## Computed values of mean nearest-neighbour distance and minimum direct gap for films that contain hafnium

Using PBEsol in SIESTA, the mean nearest-neighbour distance and minimum direct gap were calculated for 12 films that contain hafnium, and these values make up the table below.

```
crystal          crystal structure                     film  mean nearest-neighbour distance (Å)  minimum direct gap (eV)
Hf3Ti2O10(100)                   –   9 Å, Ti at the surface                               1.9774                    1.485
BaLaScHfO6(001)                  –   9 Å, Sc at the surface                               2.1139                    3.716
CaHfO2F2(11-20)                R3m                    7.4 Å                               2.0731                    4.406
ZrHfO4(100)                  I-4m2                    6.0 Å                               1.9831                    3.777
BaLaYHfO6(001)                   –    9 Å, Y at the surface                               2.1598                    3.594
Hf2Ti2SeO7(100)                  –  12 Å, Se at the surface                               1.9572                    1.263
HfTiO4(100)                      –   12 Å, O at the surface                               1.8969                    3.458
Zr2Hf3O10(100)                   –   9 Å, Zr at the surface                               2.0599                    2.973
ZrHfSe4(100)                 I-4m2                    7.9 Å                               2.5506                    0.729
BaLaHfBiO6(001)                  –   9 Å, Bi at the surface                               2.1651                    2.761
Hf3Sn2O10(100)                   –   9 Å, Sn at the surface                               2.0883                    0.581
HfO2(100)                   Pca2_1                   10.4 Å                               1.9994                    4.084
```

The minimum direct gap does not follow the mean nearest-neighbour distance in any obvious pattern across this set of crystals. Of all the crystals in the table, CaHfO2F2(11-20) has the largest minimum direct gap at 4.406 eV, while Hf3Sn2O10(100) has the smallest minimum direct gap at 0.581 eV. The crystals ZrHfO4(100) and Hf2Ti2SeO7(100) show that a similar mean nearest-neighbour distance does not mean a similar minimum direct gap, since their mean nearest-neighbour distance values are 1.9831 Å and 1.9572 Å but their minimum direct gap values are 3.777 eV and 1.263 eV.